**Calculated volume per atom and density for crystals of three elements**

For 14 crystals of three elements, the volume per atom and density were calculated with PET-OMat-S. The calculations were done in UPET 0.3.1. The table shows the results.

```
crystal	structure	volume per atom (Å³)	density (g/cm³)
Al3GaCu2	Pmmm	16.41	4.7
Sb2Te2S	C2/m	32.81	5.4
AgBiSe2	P4/mmm	25.47	7.7
Pt2BiP3	P2_1	18.35	10.4
TiTaO4	P-42_1m	11.49	7.1
In5P3N2	R3m	22.10	5.2
SiPbC2	P3m1	14.40	7.5
CsAgO	I4/mmm	28.32	5.0
Sc2H2C	I-4m2	17.36	2.0
AlNi2Sb	Pmn2_1	14.82	7.5
NaGeN	P6_3mc	14.70	4.1
CoPdGe2	P2_1/c	14.84	8.7
Si2GeC5	Cm	9.62	4.1
YAlN2	P-6m2	14.15	4.2
```

Of all crystals in the table, Pt2BiP3 has the highest density, at 10.4 g/cm³. Sc2H2C has the lowest density, at 2.0 g/cm³. The volume per atom does not show a clear connection to the density here. The density follows from two numbers. One is the mean atomic mass in u. The other is the volume per atom in Å³. Their quotient, times 1.6605, is the density in g/cm³.